## The density of states near the Fermi level and net spin moment per atom of some films with (100) faces

Below are 6 films with (100) faces. Their density of states near the Fermi level and net spin moment per atom come from calculations with r2SCAN in the unnamed code. Before these calculations, the structures had been relaxed with a different method, PBEsol.

```
crystal	crystal structure	film	DOS within 0.2 eV of the Fermi level (states/eV per atom)	net moment per atom (μB)
Th2Co3RuAs4(100)	–	8 Å, Ru at the surface	0.54	0.1
Co5Si3Ge2(100)	C2/m	17.9 Å	0.45	0.3
CoCu2(100)	C2/m	12.2 Å	0.61	0.6
CoNiCu(100)	I4mm	6.2 Å	0.80	0.9
Mn2Ni3Pd(100)	–	8 Å, Mn at the surface	0.69	1.8
MnFe5(100)	P2/m	9.6 Å	0.74	2.4
```

The density of states near the Fermi level and the net spin moment per atom tend to rise together. A crystal with a higher density of states near the Fermi level usually has a larger net spin moment per atom too. The trend does not hold for Th2Co3RuAs4(100) and Co5Si3Ge2(100). Th2Co3RuAs4(100) has a density of states near the Fermi level of 0.54 states/eV per atom and Co5Si3Ge2(100) one of 0.45 states/eV per atom. Still, the net spin moment per atom of Th2Co3RuAs4(100) is smaller: 0.1 μB against 0.3 μB. MnFe5(100) has the largest net spin moment per atom in the table, at 2.4 μB. Th2Co3RuAs4(100) has the smallest net spin moment per atom, at 0.1 μB.